## Calculated band gap and lattice parameter a of crystals with the wurtzite structure

The values in the table below are the band gap and lattice parameter a of 6 crystals with the wurtzite structure, calculated with HISS using the unnamed plane-wave code.

| crystal | band gap (eV) | a (Å) |
|---|---|---|
| CdO | 1.883 | 3.61 |
| BN | 7.281 | 2.53 |
| MgO | 6.226 | 3.28 |
| ZnS | 4.000 | 3.81 |
| MgS | 5.133 | 4.02 |
| BeO | 11.000 | 2.68 |

The lattice parameter a tends to move opposite to the band gap, in the sense that crystals whose band gap is larger mostly have a smaller lattice parameter a. MgS and CdO go against the trend. With a band gap of 5.133 eV, MgS lies above CdO at 1.883 eV, while its lattice parameter a is larger, at 4.02 Å against 3.61 Å. Of all the crystals in the table, MgS has the largest lattice parameter a, at 4.02 Å, while BN has the smallest, at 2.53 Å.